## Calculated band gaps for crystals of space group Pnnm that contain oxygen

Below you will find 8 crystals of space group Pnnm that contain oxygen. Their band gaps were calculated with r2SCAN, and VASP was the program used. As a preparation step, all crystal structures were relaxed with PBE. The mean atomic mass in the table is not a calculated result. It follows directly from the chemical formula.

```
crystal    mean atomic mass (u)  band gap (eV)
P2TeO8                       29          0.369
AlInCu2O4                    42          1.294
MoP2O8                       26          1.302
AlGaCu2O4                    36          1.635
WP2O8                        34          1.846
GaHO2                        26          3.719
Al2O3                        20          3.978
CaLi4B2O6                    14          5.389
```

The largest band gap belongs to CaLi4B2O6, at 5.389 eV. At the other end sits P2TeO8, whose band gap of 0.369 eV is the smallest in the table. As a general pattern, the mean atomic mass tends to be lower where the band gap is larger. Some crystals may not follow it.

Looking closely, AlGaCu2O4 and P2TeO8 do not fit the pattern. The band gap is 1.635 eV for AlGaCu2O4 and 0.369 eV for P2TeO8, while the mean atomic mass is 36 u for AlGaCu2O4 and 29 u for P2TeO8, so the mean atomic mass of AlGaCu2O4 is higher. On average, the band gap is 1.172 eV for the 3 crystals that contain phosphorus and 3.203 eV for the remaining ones.